### Table: distance to the site's neighbours, maximum gap near the Fermi level and substitution energy of gallium-doped crystals

The table lists distance to the site's neighbours, maximum gap near the Fermi level and substitution energy for 16 gallium-doped crystals, calculated with PBE in VASP 6.6.1.

\begin{tabular}{lrrrrr}
\hline
crystal & crystal structure & defect & mean distance to neighbours (Å) & max. gap near the Fermi level (eV) & substitution energy (eV) \\
\hline
ZnCd2SeS2 & P3m1 & Ga-doped, cell of 24 atoms & 2.543 & 0.3 & 0.85 \\
Ge2SnTeSe2 & P3m1 & Ga-doped, cell of 24 atoms & 2.810 & 0.4 & 0.20 \\
MnS & R-3m & Ga-doped, cell of 28 atoms & 2.600 & 0.4 & 0.51 \\
MgZn3CdO5 & R3m & Ga-doped, cell of 40 atoms & 1.902 & 0.4 & -1.77 \\
Sc2Al2InN5 & R-3m & Ga-doped, cell of 40 atoms & 2.158 & 0.9 & 2.20 \\
MnSiN2 & Pna2\_1 & Ga-doped, cell of 32 atoms & 1.934 & 1.3 & 2.44 \\
SrMg2FeH8 & P-3m1 & Ga-doped, cell of 36 atoms & 1.737 & 1.5 & 2.09 \\
Si3Ge2SnN8 & C2 & Ga-doped, cell of 28 atoms & 1.928 & 1.9 & 3.00 \\
Mg3ZnO4 & P4/mmm & Ga-doped, cell of 32 atoms & 2.102 & 2.0 & 1.12 \\
Mg2SiSnN4 & I-4 & Ga-doped, cell of 32 atoms & 1.981 & 2.1 & 0.61 \\
Mg4Si3SnN8 & C2 & Ga-doped, cell of 32 atoms & 1.980 & 2.5 & 3.60 \\
LaTi2TaO8 & I-4m2 & Ga-doped, cell of 36 atoms & 1.883 & 2.7 & 5.78 \\
HfSiO4 & F-43m & Ga-doped, cell of 24 atoms & 1.828 & 4.6 & 5.84 \\
LiSi2N3 & Cmc2\_1 & Ga-doped, cell of 36 atoms & 1.914 & 4.8 & 3.83 \\
SiO2 & P3\_221 & Ga-doped, cell of 27 atoms & 1.829 & 5.1 & 5.61 \\
Al2O3 & R-3c & Ga-doped, cell of 40 atoms & 2.002 & 5.4 & 3.16 \\
\hline
\end{tabular}

Crystals with a larger maximum gap near the Fermi level mostly have a higher substitution energy. Ga-doped Mg2SiSnN4 and Ga-doped Sc2Al2InN5 run against this: Ga-doped Mg2SiSnN4 has the larger maximum gap near the Fermi level (2.1 eV against 0.9 eV), yet its substitution energy is lower, 0.61 eV against 2.20 eV. Likewise, Ga-doped Al2O3 has a larger maximum gap near the Fermi level than Ga-doped LaTi2TaO8 (5.4 eV against 2.7 eV) while its substitution energy (3.16 eV) is lower than that of Ga-doped LaTi2TaO8 (5.78 eV). Crystals that contain oxygen, 6 in all, show a mean maximum gap near the Fermi level of 3.4 eV. For the others the mean is 1.6 eV. The maximum gap near the Fermi level is largest for Ga-doped Al2O3 and smallest for Ga-doped ZnCd2SeS2, at 5.4 eV and 0.3 eV. Defects are neutral, and their energies are for atoms exchanged with the pure elements.